## Crystals of space group C2/m: calculated density, mean nearest-neighbour distance and formation energy

Using CP2K with PBE, I obtained density, mean nearest-neighbour distance and formation energy for 6 crystals of space group C2/m. These are listed in the table.

```
crystal    density (g/cm³)  mean nearest-neighbour distance (Å)  formation energy (eV/atom)
TaGa6W               10.24                                2.699                        0.03
Ni3Ag2Sn2             8.35                                2.612                        0.12
MgHf4Pt              12.49                                2.942                       −0.32
Sc5AlN6               4.21                                2.193                       −1.82
Ti4AlN5               5.11                                2.067                       −1.65
ZrMo5N6               8.60                                2.177                       −0.61
```

In most cases I see a higher density go along with a larger mean nearest-neighbour distance. This does not hold for Ni3Ag2Sn2 and ZrMo5N6. Although Ni3Ag2Sn2 has the larger mean nearest-neighbour distance (2.612 Å against 2.177 Å), its density of 8.35 g/cm³ is lower than that of ZrMo5N6, 8.60 g/cm³. The largest mean nearest-neighbour distance in the table belongs to MgHf4Pt (2.942 Å), the smallest to Ti4AlN5 (2.067 Å).